Below are 11 crystals of space group P3m1 with their elastic constant C11 and volume per atom. We computed them with r2SCAN+D3(BJ), using VASP.

```json
[
  {"crystal": "AlGePS", "C11 (GPa)": 143, "volume per atom (Å³)": 21.781},
  {"crystal": "ZrHfS4", "C11 (GPa)": 148, "volume per atom (Å³)": 22.708},
  {"crystal": "GeSeS", "C11 (GPa)": 153, "volume per atom (Å³)": 21.237},
  {"crystal": "InAlSb2", "C11 (GPa)": 91, "volume per atom (Å³)": 31.764},
  {"crystal": "HfSnS4", "C11 (GPa)": 145, "volume per atom (Å³)": 22.721},
  {"crystal": "Ga2TeSe", "C11 (GPa)": 90, "volume per atom (Å³)": 27.380},
  {"crystal": "AlGaIn2Sb4", "C11 (GPa)": 88, "volume per atom (Å³)": 31.677},
  {"crystal": "AlSnPS", "C11 (GPa)": 117, "volume per atom (Å³)": 24.251},
  {"crystal": "AlSiPS", "C11 (GPa)": 151, "volume per atom (Å³)": 21.125},
  {"crystal": "AlGaIn2P4", "C11 (GPa)": 141, "volume per atom (Å³)": 22.675},
  {"crystal": "Be2AsI", "C11 (GPa)": 132, "volume per atom (Å³)": 21.782}
]
```

The elastic constant C11 is highest for GeSeS, with 153 GPa, and lowest for AlGaIn2Sb4, with 88 GPa. The volume per atom and the elastic constant C11 mostly run against each other: a larger volume per atom usually means a lower elastic constant C11. Compare HfSnS4 and Be2AsI. HfSnS4 has a larger volume per atom (22.721 Å³, against 21.782 Å³ for Be2AsI), but a higher elastic constant C11 (145 GPa, against 132 GPa). Crystals that contain sulfur (6 of them) average 143 GPa in elastic constant C11, the rest 108 GPa. Down the group, the elastic constant C11 falls at each step: AlSiPS 151 GPa, AlGePS 143 GPa, AlSnPS 117 GPa.

Not all of these crystals may be possible to make. Some are known only from calculations.